### The density, mean nearest-neighbour distance and maximum zone-centre phonon frequency without LO shift of crystals that contain tungsten, calculated

This table holds density, mean nearest-neighbour distance and maximum zone-centre phonon frequency without LO shift of 7 crystals that contain tungsten, all worked out by calculation in MACE with MACE-MPA-0.

```
crystal          density (g/cm³)  mean nearest-neighbour distance (Å)  max. phonon at Γ, no LO shift (cm⁻¹)
HfWCN (P3m1)                14.4                               2.1979                                432.75
TiW2 (Fmmm)                 14.3                               2.7347                                239.18
W2Mo5 (C2/m)                12.7                               2.7327                                249.42
W2Si3Ge (Amm2)              10.4                               2.6142                                388.60
W3MoSi8 (C2/m)               8.9                               2.6089                                402.21
Hf2VWO8 (C2/m)               8.1                               2.0393                                700.92
Ca2NiWO6 (I4/m)              5.7                               2.0532                                832.10
```

As a rule, though with exceptions, a crystal with a higher maximum zone-centre phonon frequency without LO shift here has a smaller mean nearest-neighbour distance. One exception: Ca2NiWO6 has a higher maximum zone-centre phonon frequency without LO shift than Hf2VWO8, 832.10 cm⁻¹ against 700.92 cm⁻¹, but a larger mean nearest-neighbour distance, 2.0532 Å against 2.0393 Å.